We calculated the surface energy, density of states near the Fermi level and work function for 6 films with (10-10) faces that contain yttrium with PBEsol in VASP. The results are given in the table.

| crystal | crystal structure | film | surface energy (J/m²) | DOS within 0.2 eV of the Fermi level (states/eV per atom) | work function (eV) |
|---|---|---|---|---|---|
| LuY(10-10) | R-3m | 6.0 Å | 1.2 | 2.384 | 3.03 |
| Y(10-10) | hcp | 9.3 Å | 1.1 | 1.973 | 3.37 |
| YMg2(10-10) | P6_3/mmc | 5.2 Å | 1.0 | 1.335 | 3.38 |
| YOs2(10-10) | P6_3/mmc | 9.1 Å | 2.4 | 1.273 | 3.22 |
| YSc2N3(10-10) | P-3m1 | 5.6 Å | 3.1 | 0.447 | 3.77 |
| Y2CO(10-10) | R-3m | 5.0 Å | 2.0 | 0.377 | 3.38 |

Crystals with a larger work function mostly had a lower density of states near the Fermi level, though the tendency was not strict. This did not hold for Y(10-10) and YOs2(10-10). Although the work function was larger for Y(10-10) (3.37 eV) than for YOs2(10-10) (3.22 eV), the density of states near the Fermi level of Y(10-10) (1.973 states/eV per atom) was higher than that of YOs2(10-10) (1.273 states/eV per atom). For Y(10-10) and Y2CO(10-10), the work function hardly differed (3.37 eV against 3.38 eV), yet the density of states near the Fermi level was 1.973 states/eV per atom for the first and 0.377 states/eV per atom for the second.